**Table of density and minimum optical phonon frequency, crystals that contain germanium**

For 13 crystals that contain germanium, density and minimum optical phonon frequency were calculated with MACE-MPA-0, using MACE. The results are tabulated below.

```
crystal      structure  density (g/cm³)  min. optical phonon at Γ (cm⁻¹)
Ta3GeO8          I-42m              8.8                             −168
Ge3SnSe2S2        Imm2              4.6                             −116
ZrTa2GeO8        P-4m2              7.9                             −106
Ge2SnTeSe2        Immm              5.9                              −94
Ge2PbSe3          Immm              6.5                              −90
ZrHfGe2O8         Amm2              6.9                              −79
HfSiGeS6            P2              2.7                              −78
Zr2GeSnO8         Amm2              6.0                               52
Co3W3SiGe2         P-6             12.8                               55
Ti3Pd2PtGe3       Amm2              9.0                               69
NbWMo2Ge8         Pmmm              9.2                               86
Cr6CdGe           Pm-3              8.0                               99
Ge3N4             P31c              5.1                              114
```

Density is highest for Co3W3SiGe2, at 12.8 g/cm³, and lowest for HfSiGeS6, at 2.7 g/cm³. Sorting by minimum optical phonon frequency gives no recognisable pattern in density. ZrHfGe2O8 and HfSiGeS6 have nearly the same minimum optical phonon frequency (−79 cm⁻¹, −78 cm⁻¹) but clearly different density (6.9 g/cm³, 2.7 g/cm³). In the phonon frequency table, a negative value marks an imaginary frequency, so the structure is not stable as given.